For 9 lead-doped crystals, the distance to the site's neighbours and change in volume per atom were calculated at the PBEsol level using Quantum ESPRESSO. The results are collected in the following table.

| crystal | crystal structure | defect | mean distance to neighbours (Å) | change in volume (%) |
|---|---|---|---|---|
| V | bcc | Pb-doped, cell of 54 atoms | 2.76 | 1.73 |
| GaAlN2 | Pmn2_1 | Pb-doped, cell of 32 atoms | 2.24 | 3.56 |
| GaIn3P4 | R3m | Pb-doped, cell of 32 atoms | 2.65 | 1.43 |
| InBi | zinc blende | Pb-doped, cell of 32 atoms | 3.02 | 1.11 |
| LaIn5Rh | P4/mmm | Pb-doped, cell of 28 atoms | 3.32 | 0.67 |
| Na6S2ClO8F | Fm-3m | Pb-doped, cell of 36 atoms | 2.64 | 2.82 |
| InN | rock salt | Pb-doped, cell of 32 atoms | 2.40 | 1.80 |
| MgNi2Sb | Heusler | Pb-doped, cell of 32 atoms | 2.73 | 0.70 |
| Ti2GaC | P6_3/mmc | Pb-doped, cell of 32 atoms | 2.97 | 1.59 |

The change in volume per atom is largest for Pb-doped GaAlN2 and smallest for Pb-doped LaIn5Rh, at 3.56 % and 0.67 % respectively. The distance to the site's neighbours and the change in volume per atom tend to run in opposite directions: where the distance to the site's neighbours is larger, the change in volume per atom is usually smaller.

The trend does not hold for every pair. Pb-doped V has the larger distance to the site's neighbours (2.76 Å against 2.65 Å), yet its change in volume per atom is larger than that of Pb-doped GaIn3P4 (1.73 % against 1.43 %). A further exception is Pb-doped Ti2GaC. Its distance to the site's neighbours is larger than that of Pb-doped MgNi2Sb (2.97 Å against 2.73 Å), yet its change in volume per atom is larger (1.59 % against 0.70 %).